### Data set: Poisson's ratio, formation energy, elastic constant C13 and elastic constant C44 of crystals of space group R-3m

This data set lists the Poisson's ratio, formation energy, elastic constant C13 and elastic constant C44 of 13 crystals of space group R-3m. All values were calculated with PET-OMAD-S+D3(BJ) in UPET.

```
crystal     Poisson's ratio  formation energy (eV/atom)  C13 (GPa)  C44 (GPa)
ZnGeN2               0.2720                      −0.059       78.8       65.1
YScGa2N4             0.3310                      −1.134      104.5       71.7
ScGaN2               0.2911                      −1.241      110.9       87.0
Hf3Ge3N8             0.2627                      −0.926      120.4      102.8
GaInN2               0.2784                      −0.078      103.3      106.1
Y2Al3In3N8           0.2687                      −0.884       98.1      109.6
Sc6GaN7              0.2241                      −1.954      102.8      127.2
GaAlN2               0.2398                      −0.887      107.9      136.2
ScAl2GaN4            0.2055                      −1.335       84.9      150.3
Sc6AlN7              0.1965                      −2.104      106.0      165.7
SiGe5N8              0.1993                      −0.442       68.7      167.3
YSc6N7               0.1713                      −2.181       88.2      171.4
Si3Ge3N8             0.1928                      −0.818       88.0      188.2
```

The values of Poisson's ratio span from 0.1713 (YSc6N7) up to 0.3310 (YScGa2N4). Crystals with a higher elastic constant C44 generally have a lower Poisson's ratio, although the pattern is not without exceptions. The trend does not hold for ScGaN2 and ZnGeN2. Although ScGaN2 has the higher elastic constant C44 of the two (87.0 GPa versus 65.1 GPa), its Poisson's ratio of 0.2911 is higher than that of ZnGeN2 (0.2720).